Films with (0001) faces and their calculated work function, mean nearest-neighbour distance and surface energy

All work function, mean nearest-neighbour distance and surface energy values for the 8 films with (0001) faces below were calculated in GPAW at the PBE level.

| crystal | crystal structure | film | work function (eV) | mean nearest-neighbour distance (Å) | surface energy (J/m²) |
|---|---|---|---|---|---|
| Li3Ga2(0001) | R-3m | 4.6 Å | 2.79 | 2.6321 | 0.66 |
| WPb2(0001) | P6_222 | 7.6 Å | 4.19 | 2.9062 | 0.61 |
| TaSi2(0001) | P6_222 | 19.8 Å | 4.23 | 2.5922 | 2.34 |
| WSi2(0001) | P6_222 | 8.9 Å | 4.27 | 2.4996 | 1.93 |
| Al3Ni2(0001) | P-3m1 | 14.8 Å | 4.34 | 2.4419 | 1.68 |
| ZnPd3(0001) | P6_3/mmc | 4.5 Å | 4.92 | 2.6801 | 1.21 |
| Ru3Re(0001) | P6_3/mmc | 8.7 Å | 4.93 | 2.5680 | 2.75 |
| Te(0001) | P3_121 | 11.9 Å | 5.37 | 3.1028 | 0.32 |

In general, a larger mean nearest-neighbour distance goes along with a lower surface energy in this set. TaSi2(0001) and Al3Ni2(0001) go against this: TaSi2(0001) has the larger mean nearest-neighbour distance of the two (2.5922 Å against 2.4419 Å), yet its surface energy is higher (2.34 J/m² against 1.68 J/m²). The surface energy ranges from 0.32 J/m² for Te(0001) up to 2.75 J/m² for Ru3Re(0001).